## Computed outward shift of the neighbours and maximum shift of a host atom for point defects in crystals that contain selenium

The table below holds the outward shift of the neighbours and maximum shift of a host atom of 17 point defects in crystals that contain selenium. All values were calculated with PBE+D3(BJ) in VASP.

| crystal | crystal structure | defect | mean outward shift of neighbours (Å) | max. shift of a host atom (Å) |
|---|---|---|---|---|
| TiSnSeS3 | P3m1 | Sn-on-Se antisite, cell of 24 atoms | 0.1 | 0.166 |
| Zr2HfSe4S2 | P3m1 | Se-on-S antisite (next to 3 Hf), cell of 36 atoms | 0.0 | 0.039 |
| Nb2W2Se5S3 | P3m1 | S vacancy (site 3 of 3), cell of 35 atoms | 0.1 | 0.142 |
| WSeS | P-6m2 | W vacancy (next to 6 S), cell of 35 atoms | 0.0 | 0.311 |
| W2Mo2TeSe7 | Pm | Se-on-W antisite (next to 5 Se and 1 Te), cell of 24 atoms | 0.1 | 0.230 |
| Mo4Se3S5 | P3m1 | Se-on-Mo antisite (site 4 of 4), cell of 36 atoms | 0.1 | 0.207 |
| Ta2Mo2Se3S5 | Pm | Mo vacancy (next to 5 S and 1 Se), cell of 23 atoms | 0.1 | 0.635 |
| Ta3MoSe8 | Cm | Ta vacancy (site 1 of 3), cell of 23 atoms | 0.0 | 0.105 |
| TaWTeSe3 | P3m1 | W vacancy, cell of 23 atoms | 0.0 | 0.095 |
| W4Se3S5 | P3m1 | Se-on-W antisite (site 3 of 4), cell of 36 atoms | 0.2 | 0.223 |
| Sc2Sb4Te3Se6 | Cm | Sc vacancy (next to 6 Se), cell of 29 atoms | 0.1 | 0.577 |
| MoSeS | P-6m2 | Mo vacancy (next to 6 Se), cell of 23 atoms | −0.1 | 0.093 |
| TaMoSe3S | P3m1 | Ta vacancy, cell of 23 atoms | 0.0 | 0.083 |
| VWSe2S2 | P3m1 | S-on-V antisite, cell of 24 atoms | 0.1 | 0.176 |
| WMoSe4 | P-6m2 | Mo vacancy, cell of 23 atoms | −0.1 | 0.069 |
| TaMoSe2S2 | P-6m2 | Se-on-S antisite, cell of 24 atoms | 0.0 | 0.029 |
| In2SeS | P-6m2 | In vacancy (next to 1 In and 3 S), cell of 31 atoms | 0.1 | 1.223 |

The outward shift of the neighbours and the maximum shift of a host atom tend to increase together across the table. A counterexample is the S vacancy in Nb2W2Se5S3, whose outward shift of the neighbours of 0.1 Å is larger than the 0.0 Å of the W vacancy in WSeS, while its maximum shift of a host atom, 0.142 Å, is smaller than the 0.311 Å found for the W vacancy in WSeS. The maximum shift of a host atom ranges from 0.029 Å for the Se-on-S antisite in TaMoSe2S2 to 1.223 Å for the In vacancy in In2SeS.